Calculated formation energy and minimum direct gap for crystals of space group I-4m2

This table holds calculated formation energy and minimum direct gap for 16 crystals of space group I-4m2. The method is PBE, and the program is VASP 6.6.1. The mean atomic mass is read off the formula. It is not an output of the calculations.

| crystal | formation energy (eV/atom) | minimum direct gap (eV) | mean atomic mass (u) |
|---|---|---|---|
| ZrHfTi2O8 | -3.194 | 3.39 | 41 |
| MgZn4S5 | -0.921 | 2.21 | 45 |
| TaSi2BiO8 | -2.360 | 1.73 | 48 |
| ScAl2Ga4InN8 | -0.710 | 1.69 | 38 |
| ScAgSO | -1.397 | 1.15 | 50 |
| Si6SnC7 | -0.065 | 1.10 | 27 |
| Zn5TeSe4 | -0.645 | 0.91 | 77 |
| VAlO4 | -2.520 | 0.77 | 24 |
| ZrSi6C7 | -0.154 | 0.74 | 25 |
| Sc2InBN4 | -0.445 | 0.68 | 34 |
| Cd5Se3S2 | -0.622 | 0.65 | 86 |
| Al3BiSb2 | -0.080 | 0.62 | 89 |
| Cd5TeSe4 | -0.582 | 0.37 | 101 |
| RbGa3 | -0.162 | 0.27 | 74 |
| ZnCdTeSe | -0.528 | 0.26 | 96 |
| SiGe4 | 0.014 | 0.24 | 64 |

Crystals with a higher formation energy mostly have a smaller minimum direct gap. Cd5TeSe4 and Si6SnC7 are one counterexample. The formation energy of Si6SnC7 (-0.065 eV/atom) is higher than that of Cd5TeSe4 (-0.582 eV/atom), but the minimum direct gap of Si6SnC7 (1.10 eV) is larger than that of Cd5TeSe4 (0.37 eV).

The minimum direct gap ranges from 0.24 eV for SiGe4 up to 3.39 eV for ZrHfTi2O8. Split the table: 4 crystals contain oxygen. Their mean minimum direct gap is 1.76 eV, against 0.81 eV for the rest. Some of these crystals exist only on paper, and calculations like these do not tell whether all of them can be made.